Using UPET with PET-OMat-S, the formation energy, estimated Vickers hardness and bulk modulus were calculated for each of 16 crystals of space group P31m, and the table records the results.

| crystal | formation energy (eV/atom) | estimated Vickers hardness (GPa) | bulk modulus (GPa) |
|---|---|---|---|
| Ga5InAs3P3 | −0.3234 | 5.73 | 62.35 |
| GaIn5N6 | −0.0454 | 9.25 | 124.53 |
| Ga6PN5 | −0.3972 | 13.94 | 142.01 |
| In6AsN5 | 0.0617 | 6.81 | 101.15 |
| Si6Ge5Sn | 0.0528 | 7.18 | 68.45 |
| AlGa2In3As3P3 | −0.2736 | 4.81 | 58.76 |
| SiGe5C6 | 0.2697 | 22.23 | 166.94 |
| Si8GeSn3 | 0.1432 | 6.20 | 64.15 |
| Al3GaB2N6 | −1.0287 | 20.70 | 224.98 |
| GaIn5As3P3 | −0.2347 | 4.40 | 53.86 |
| Si6GeSn5 | 0.1203 | 5.58 | 55.19 |
| AlGa5Sb6 | −0.1379 | 4.17 | 44.33 |
| Al5GaN6 | −1.3077 | 18.38 | 188.62 |
| Al3GaB2Sb6 | 0.1434 | 4.95 | 56.04 |
| Si5Ge4Sn3 | 0.1163 | 5.83 | 58.27 |
| Al2GaIn3As3P3 | −0.3075 | 4.88 | 60.32 |

The highest bulk modulus in the table belonged to Al3GaB2N6, at 224.98 GPa, while AlGa5Sb6 had the lowest bulk modulus, at 44.33 GPa. Crystals with a higher bulk modulus mostly had a higher estimated Vickers hardness as well, though the tendency was not strict. Comparing AlGa2In3As3P3 with Si6GeSn5 gave a counterexample. The bulk modulus of AlGa2In3As3P3, 58.76 GPa, was higher than that of Si6GeSn5, 55.19 GPa, whereas its estimated Vickers hardness, 4.81 GPa, was lower than the 5.58 GPa found for Si6GeSn5. We also recorded an exception for Al2GaIn3As3P3 against Si5Ge4Sn3. With bulk modulus values of 60.32 GPa and 58.27 GPa, Al2GaIn3As3P3 was the one with the higher bulk modulus, but its estimated Vickers hardness (4.88 GPa) was lower than that of Si5Ge4Sn3 (5.83 GPa).